## Maximum shift of a host atom, outward shift of the neighbours and defect formation energy of nickel vacancies

Below are the maximum shift of a host atom, outward shift of the neighbours and defect formation energy of 12 nickel vacancies. All values were calculated with PET-OMat-S using UPET 0.3.1.

| crystal | crystal structure | defect | max. shift of a host atom (Å) | mean outward shift of neighbours (Å) | defect formation energy (eV) |
|---|---|---|---|---|---|
| Fe3Ni | Fm-3m | Ni vacancy, cell of 31 atoms | 0.108 | -0.1 | 1.71 |
| Fe7Ni | Cmmm | Ni vacancy, cell of 31 atoms | 0.100 | -0.1 | 1.95 |
| Ni2Si3 | P6_3/mmc | Ni vacancy, cell of 39 atoms | 0.273 | -0.1 | 1.10 |
| Ni3Pt5Si6Ge2 | Pm | Ni vacancy (site 2 of 3), cell of 31 atoms | 0.296 | -0.1 | 1.45 |
| NiSi | Pnma | Ni vacancy, cell of 31 atoms | 0.165 | 0.0 | 1.92 |
| NiRhAs | P4/nmm | Ni vacancy, cell of 23 atoms | 0.065 | 0.0 | 0.37 |
| ScNi2 | cubic Laves | Ni vacancy, cell of 23 atoms | 0.025 | 0.0 | 2.10 |
| NiCu | R-3m | Ni vacancy, cell of 31 atoms | 0.041 | 0.0 | 1.56 |
| MnFeNi | P3m1 | Ni vacancy, cell of 26 atoms | 0.031 | 0.0 | 1.90 |
| TiNi | P2_1/m | Ni vacancy, −1.5% biaxial strain in the (010) plane, cell of 23 atoms | 0.096 | 0.0 | 1.09 |
| Ni3RuSi8 | Pm-3m | Ni vacancy, cell of 23 atoms | 0.355 | 0.0 | 2.22 |
| LaNi5 | P6/mmm | Ni vacancy (6-fold site), cell of 35 atoms | 0.180 | 0.0 | 0.41 |

The Ni vacancy in Ni3RuSi8 comes out on top for defect formation energy with 2.22 eV, while the Ni vacancy in NiRhAs sits at the bottom with 0.37 eV. We see no clear relation between the maximum shift of a host atom and the defect formation energy in this table. We treat the defects as neutral, with energies given for exchange of atoms with the pure elements.